## Crystals of space group R-3m that contain selenium and their calculated elastic constant C33, volume per atom and transverse speed of sound

Using SIESTA with LDA, the elastic constant C33, volume per atom and transverse speed of sound were calculated for 8 crystals of space group R-3m that contain selenium, and the results are collected below.

| crystal | C33 (GPa) | volume per atom (Å³) | transverse speed of sound (km/s) |
|---|---|---|---|
| SrPbSe2 | 80.67 | 28.7 | 2.1 |
| Sn2TeSe | 77.86 | 28.4 | 2.3 |
| MgPbSe2 | 102.27 | 24.1 | 2.2 |
| Ge2SeS | 116.57 | 20.4 | 3.2 |
| Pb2TeSe | 75.29 | 30.5 | 1.9 |
| CdPbSe2 | 94.93 | 24.8 | 1.9 |
| InAgSe2 | 109.26 | 21.4 | 1.9 |
| CaPbSe2 | 90.96 | 26.5 | 2.3 |

Among the crystals listed, Ge2SeS has the highest elastic constant C33 (116.57 GPa) and Pb2TeSe the lowest (75.29 GPa). A higher elastic constant C33 is, for the most part, accompanied by a smaller volume per atom. The tendency does not hold for SrPbSe2 and Sn2TeSe. Although SrPbSe2 has a higher elastic constant C33 (80.67 GPa, against 77.86 GPa for Sn2TeSe), its volume per atom of 28.7 Å³ is larger than the 28.4 Å³ of Sn2TeSe. Along MgPbSe2 102.27 GPa, CaPbSe2 90.96 GPa, SrPbSe2 80.67 GPa, the elastic constant C33 declines consistently as the varying element descends its group.